The table lists the surface energy, mean nearest-neighbour distance, work function and density of states near the Fermi level of 8 films that contain iron, calculated with r2SCAN in VASP.

```
crystal,crystal structure,film,surface energy (J/m²),mean nearest-neighbour distance (Å),work function (eV),DOS within 0.2 eV of the Fermi level (states/eV per atom)
LiFeO2(001),I4_1/amd,6.1 Å,0.9,2.0113,4.50,0.2
FeSi2(110),fluorite,9.4 Å,1.7,2.2894,4.82,0.7
Al3Fe2(001),I4/mmm,14.2 Å,1.3,2.4118,3.28,0.7
FeCo3(111),Cu3Au type,6.0 Å,2.5,2.4623,4.98,1.0
TiFe(110),CsCl type,8.2 Å,2.9,2.4779,4.60,0.8
Zr2Fe(101),I4/mcm,8.3 Å,1.9,2.5270,3.72,1.1
GaFe(110),CsCl type,10.2 Å,0.8,2.5396,4.66,0.6
FePdTe2(10-10),P-3m1,10.3 Å,0.4,2.7273,4.94,0.6
```

Among these crystals, the density of states near the Fermi level is highest for Zr2Fe(101) and lowest for LiFeO2(001), at 1.1 states/eV per atom and 0.2 states/eV per atom respectively. On the whole, the surface energy and the density of states near the Fermi level rise together: where the surface energy is higher, the density of states near the Fermi level is mostly higher too. The trend does not hold everywhere. Compared with Zr2Fe(101), TiFe(110) has a higher surface energy (2.9 J/m² against 1.9 J/m²), but its density of states near the Fermi level is lower (0.8 states/eV per atom against 1.1 states/eV per atom).